### Single layers: calculated band gap and mean nearest-neighbour distance

The table below collects the calculated band gap and mean nearest-neighbour distance of 8 single layers, obtained with optB88-vdW in CP2K.

```
crystal    band gap (eV)  mean nearest-neighbour distance (Å)
InS                 1.64                                2.560
WTeSe               1.27                                2.638
Sb2Se3              0.62                                2.880
GeBiSbTe4           0.37                                3.046
MgAlGaS4            0.00                                2.350
TiTaSnS6            0.00                                2.416
ReWSe4              0.00                                2.542
TiSnS4              0.00                                2.487
```

Crystals with a larger band gap mostly have a larger mean nearest-neighbour distance as well. One exception is InS: its band gap is larger than that of GeBiSbTe4 (1.64 eV against 0.37 eV), yet its mean nearest-neighbour distance, 2.560 Å, is smaller than that of GeBiSbTe4, 3.046 Å.